# Band gaps of crystals with the zinc-blende structure

The table below lists band gaps for 6 crystals with the zinc-blende structure, calculated with LDA in FLEUR MaX-R8.1. Before these calculations, all structures were relaxed with HSE06. The mean atomic mass is not a calculated result. It follows directly from the formula.

\begin{tabular}{lrr}
\hline
crystal & band gap (eV) & mean atomic mass (u) \\
\hline
GaSb & 0.0 & 96 \\
CdSe & 0.3 & 96 \\
CdS & 0.8 & 72 \\
BeTe & 1.9 & 68 \\
GaP & 1.5 & 50 \\
MgS & 3.2 & 28 \\
\hline
\end{tabular}

Of all entries, MgS shows the largest band gap (3.2 eV) and GaSb the smallest (0.0 eV). In most pairs of crystals, the one with the larger band gap has the lower mean atomic mass. For BeTe and GaP the order is different: BeTe has the larger band gap (1.9 eV versus 1.5 eV), while its mean atomic mass (68 u) is higher than that of GaP (50 u).